## Table of crystals that contain sodium with band gap and mean nearest-neighbour distance

We calculate band gap and mean nearest-neighbour distance for 10 crystals that contain sodium with rSCAN, running VASP 6.6.1, and list the results below. The column of mean atomic mass comes from the chemical formula alone.

| crystal | band gap (eV) | mean atomic mass (u) | mean nearest-neighbour distance (Å) |
|---|---|---|---|
| Na2S (antifluorite) | 3.1 | 26.01 | 2.81 |
| NaNbO3 (P4mm) | 2.1 | 32.78 | 2.04 |
| Na2PdC2 (P-3m1) | 1.0 | 35.28 | 1.94 |
| Na2Se (antifluorite) | 2.6 | 41.65 | 2.94 |
| NaCdO2 (P4/mmm) | 0.0 | 41.85 | 2.24 |
| NaFeAs (P4/nmm) | 0.0 | 51.25 | 2.53 |
| Na3SbSe4 (I-43m) | 1.4 | 63.33 | 2.71 |
| Cs2Na2TeS (P4mm) | 2.6 | 78.58 | 3.18 |
| Cs2NaYBr6 (Fm-3m) | 4.7 | 85.71 | 3.03 |
| CsNaTe (P4/nmm) | 2.5 | 94.50 | 3.43 |

The 3 crystals that contain caesium have a mean band gap of 3.3 eV. The others average 1.5 eV. We see a general tendency for a larger band gap to go with a larger mean nearest-neighbour distance. Na2S and CsNaTe do not fit the tendency. With the larger band gap (3.1 eV against 2.5 eV), Na2S still has the smaller mean nearest-neighbour distance (2.81 Å against 3.43 Å).